Listed below are 9 crystals of three elements together with their bulk modulus and minimum optical phonon frequency. These values were obtained from calculations with r2SCAN performed in VASP.

| crystal | structure | bulk modulus (GPa) | min. optical phonon at Γ (cm⁻¹) |
|---|---|---|---|
| CsPbCl3 | cubic perovskite | 25.21 | 14 |
| Mg2TeSe | I-42d | 43.70 | 68 |
| Si6SnPb | R3m | 73.58 | 63 |
| In3As2N | I-4m2 | 74.48 | 45 |
| Sc3GaO | Pm-3m | 112.65 | 148 |
| LaYO3 | P3m1 | 132.68 | 120 |
| NiPt2Sn | P4/mmm | 210.91 | 75 |
| NbGaO4 | P2/c | 215.86 | 135 |
| AlGaO3 | R3c | 245.40 | 201 |

The highest bulk modulus in the table was found for AlGaO3 (245.40 GPa), the lowest for CsPbCl3 (25.21 GPa). In most cases, a higher bulk modulus was accompanied by a higher minimum optical phonon frequency. A comparison of In3As2N and Mg2TeSe gave a contrary result: In3As2N had a higher bulk modulus (74.48 GPa, against 43.70 GPa for Mg2TeSe), but its minimum optical phonon frequency was lower (45 cm⁻¹, against 68 cm⁻¹). Among the crystals in the table, 3 contain gallium. Their mean bulk modulus was 191.30 GPa, while that of the others was 93.43 GPa.